### Crystals that contain oxygen, computed minimum optical phonon frequency, density and maximum zone-centre phonon frequency without LO shift

Calculated minimum optical phonon frequency, density and maximum zone-centre phonon frequency without LO shift for 14 crystals that contain oxygen follow. Method: MACE-MPA-0+D3(BJ), program: MACE 0.3.16.

```
crystal             min. optical phonon at Γ (cm⁻¹)  density (g/cm³)  max. phonon at Γ, no LO shift (cm⁻¹)
Li3AlGa2O6 (C2/m)                            155.92            4.581                                 613.8
ScAlO3 (Cm)                                  147.38            3.783                                 802.9
Zr2TiSiO8 (I-4)                              118.93            5.064                                 793.5
LaYO3 (P3m1)                                 111.20            6.134                                 466.8
Li8SnO6 (P6_3cm)                              94.91            3.008                                 655.5
Zr3HfO8 (Cm)                                  79.36            5.335                                 789.9
Lu2AlGaO6 (P-6m2)                             78.98            7.802                                 784.2
K2BiSbO4 (C2)                                 74.32            5.281                                 566.5
CdGe2SnO7 (C2)                                37.66            5.613                                 844.0
ZnGe3O7 (C2)                                 −43.75            5.252                                 845.9
LaLuAl2O6 (P4/mmm)                           −97.90            7.515                                 830.3
Na3AgO2 (R-3m)                              −106.32            2.946                                 485.1
LiNbAlSbO6 (Pm)                             −131.68            4.579                                 813.8
RbZr2BiO6 (P4/mmm)                          −170.15            6.551                                 787.0
```

Density and minimum optical phonon frequency show no clear relation in this table.

A minus sign in the phonon frequency column denotes an imaginary frequency, which indicates that the structure is not stable in its current form. Calculations like these say nothing about synthesis. Some of the crystals listed exist only on paper.